**A table of electron affinity, band gap and ionisation energy for films that contain zinc**

For 11 films that contain zinc, the following table gives the electron affinity, band gap and ionisation energy as calculated with HSEsol in VASP. The crystal structures had been relaxed beforehand with r2SCAN.

```
crystal          crystal structure    film  electron affinity (eV)  band gap (eV)  ionisation energy (eV)
MgZn4S5(11-20)                 R3m   5.8 Å                     3.0          3.810                    6.84
MgZn3CdSe5(100)               Imm2   4.1 Å                     3.3          3.133                    6.40
Zn5TeSeS3(010)                Imm2   7.9 Å                     3.3          2.413                    5.76
ZnHgTeSe(11-20)                R3m   4.3 Å                     3.6          2.378                    6.00
ZnSiN2(11-20)                 P3m1   7.6 Å                     3.7          2.305                    5.97
MgZnO2(11-20)                 R-3m   7.5 Å                     3.6          2.249                    5.80
LaZnSbO(100)                P4/nmm   4.2 Å                     2.7          1.248                    3.95
ZnSnSb2(110)                 I-42d   4.4 Å                     4.2          1.015                    5.25
ZnHg2Te3(010)                 Imm2  20.6 Å                     4.5          0.948                    5.44
MgZnSe2(10-10)                R-3m   4.4 Å                     4.1          0.889                    5.02
MgZn2CdO4(010)                Amm2   8.0 Å                     5.0          0.646                    5.62
```

No crystal here goes above the ionisation energy of MgZn4S5(11-20), which is 6.84 eV, or below that of LaZnSbO(100), which is 3.95 eV. A larger band gap mostly goes with a higher ionisation energy here, although the trend is not strict. LaZnSbO(100) goes against this: its band gap is larger than that of MgZn2CdO4(010) (1.248 eV against 0.646 eV), yet its ionisation energy is lower (3.95 eV against 5.62 eV). Comparing Zn5TeSeS3(010) with ZnSiN2(11-20) gives a further exception. Although Zn5TeSeS3(010) has the larger band gap of the two (2.413 eV versus 2.305 eV), its ionisation energy is lower: 5.76 eV for Zn5TeSeS3(010) and 5.97 eV for ZnSiN2(11-20). Taking the 3 crystals that contain oxygen on their own, their ionisation energy averages 5.12 eV. For the remaining crystals the mean is 5.83 eV.